**Band gap and electron affinity of films with (010) faces**

For 10 films with (010) faces, the table gives the band gap and electron affinity as calculated with PBEsol in Quantum ESPRESSO. Relaxation of the structures was done earlier with PBE, not with the method used here.

```json
[
  {"crystal": "Nb2Se3(010)", "crystal structure": "P2_1/m", "film": "5.2 Å", "band gap (eV)": 0.3, "electron affinity (eV)": 4.480},
  {"crystal": "La2YSc2InN6(010)", "crystal structure": "–", "film": "7 Å, La at the surface", "band gap (eV)": 0.4, "electron affinity (eV)": 1.654},
  {"crystal": "Ga3SbP2(010)", "crystal structure": "Imm2", "film": "18.2 Å", "band gap (eV)": 0.4, "electron affinity (eV)": 4.134},
  {"crystal": "ZnHg2Te3(010)", "crystal structure": "Imm2", "film": "13.8 Å", "band gap (eV)": 0.5, "electron affinity (eV)": 4.532},
  {"crystal": "Sc2AlN3(010)", "crystal structure": "Immm", "film": "8.9 Å", "band gap (eV)": 0.6, "electron affinity (eV)": 3.305},
  {"crystal": "LiSbSe2(010)", "crystal structure": "Cm", "film": "11.4 Å", "band gap (eV)": 0.6, "electron affinity (eV)": 4.412},
  {"crystal": "Y3Sc2InN6(010)", "crystal structure": "–", "film": "7 Å, Y at the surface", "band gap (eV)": 0.7, "electron affinity (eV)": 2.651},
  {"crystal": "ZrGeO4(010)", "crystal structure": "Cmmm", "film": "16.9 Å", "band gap (eV)": 0.9, "electron affinity (eV)": 6.277},
  {"crystal": "ZrHfSeO3(010)", "crystal structure": "–", "film": "10 Å, Se at the surface", "band gap (eV)": 1.9, "electron affinity (eV)": 4.588},
  {"crystal": "Zr2HfO6(010)", "crystal structure": "–", "film": "8 Å, Hf at the surface", "band gap (eV)": 2.0, "electron affinity (eV)": 1.866}
]
```

Across these crystals, band gap and electron affinity do not follow each other in any clear way. Mean electron affinity: 2.537 eV for the 3 crystals that contain nitrogen, 4.327 eV for the others.